**Crystals of space group P3m1 that contain tin, density of states near the Fermi level and volume per atom**

I calculated the density of states near the Fermi level and volume per atom of 9 crystals of space group P3m1 that contain tin with optB88-vdW, using VASP 6.6.1, and collected the results in the table below. Note on the mean atomic mass: it is derived from the formula, not from the calculations.

| crystal | DOS within 0.2 eV of the Fermi level (states/eV per atom) | mean atomic mass (u) | volume per atom (Å³) |
|---|---|---|---|
| SnC5 | 0.19 | 29.8 | 8.853 |
| AuPd2SnSb | 0.42 | 130.1 | 20.460 |
| GaAuPd2Sn | 0.49 | 119.6 | 19.052 |
| InAuPd2Sn | 0.45 | 128.7 | 19.964 |
| SiGeSn | 0.05 | 73.1 | 26.830 |
| Ge2Sn5C3 | 0.24 | 77.5 | 21.353 |
| Ge3Sn | 0.11 | 84.1 | 27.243 |
| AgAuPd2Sn | 0.44 | 127.3 | 19.392 |
| SiSn | 0.16 | 73.4 | 27.792 |

The density of states near the Fermi level ranges from 0.05 states/eV per atom for SiGeSn up to 0.49 states/eV per atom for GaAuPd2Sn. On the whole, a higher mean atomic mass goes with a higher density of states near the Fermi level in this table. Against this tendency, the density of states near the Fermi level of AuPd2SnSb (0.42 states/eV per atom) is lower than that of GaAuPd2Sn (0.49 states/eV per atom), although AuPd2SnSb has a higher mean atomic mass (130.1 u against 119.6 u). I split the table into the 4 crystals that contain palladium and the others. The mean density of states near the Fermi level is 0.45 states/eV per atom for the first group and 0.15 states/eV per atom for the second.

Some of the crystals in this data set exist only on paper, and calculations like these do not show which of them can be made.